The change in volume per atom and distance to the site's neighbours of point defects in crystals that contain germanium

We look at the change in volume per atom and distance to the site's neighbours of 16 point defects in crystals that contain germanium. The numbers are calculated, not measured. The method is PET-MAD-S 1.6, and the program is UPET.

| crystal | crystal structure | defect | change in volume (%) | mean distance to neighbours (Å) |
|---|---|---|---|---|
| GeO2 | rutile | 12.5% Sb | 3.4 | 1.971 |
| GaCuGe2O6 | R3 | Sb-doped, cell of 40 atoms | 2.9 | 2.016 |
| Si3Ge5C4 | Pm | 10% Ga | 0.1 | 2.058 |
| Si2GeSnC2 | P3m1 | Al-doped, cell of 24 atoms | -0.2 | 2.366 |
| Ge | P6_3/mmc | 12.5% P | -1.2 | 2.391 |
| SrGaGeH | P3m1 | Na-doped, cell of 36 atoms | -0.5 | 2.431 |
| Si5GeSn2 | P3m1 | Al-doped, cell of 32 atoms | 0.5 | 2.456 |
| Si3Ge3Sn2 | P3m1 | 16.7% Al, −1.5% biaxial strain in the (0001) plane | 0.7 | 2.520 |
| Si3GeSn | R3m | In-doped, cell of 30 atoms | 0.0 | 2.546 |
| Si2Ge3Sn5 | Cm | 16.7% Al | 0.3 | 2.582 |
| SiGe6Sn5 | P31m | P-doped, cell of 36 atoms | -0.2 | 2.602 |
| Si3Ge4Sn | Amm2 | Sb-doped, −2% biaxial strain in the (001) plane, cell of 32 atoms | 0.1 | 2.604 |
| W2Si3Ge | Cmmm | Nb-doped, cell of 24 atoms | 1.0 | 2.628 |
| SiGe7 | Amm2 | Sb-doped, cell of 32 atoms | 2.5 | 2.643 |
| Ge2Sn3 | Cm | 25% Si | -1.2 | 2.966 |
| GeSb2Te4 | R-3m | Mg-doped, cell of 28 atoms | -0.1 | 3.011 |

For these crystals, the change in volume per atom and the distance to the site's neighbours appear unrelated.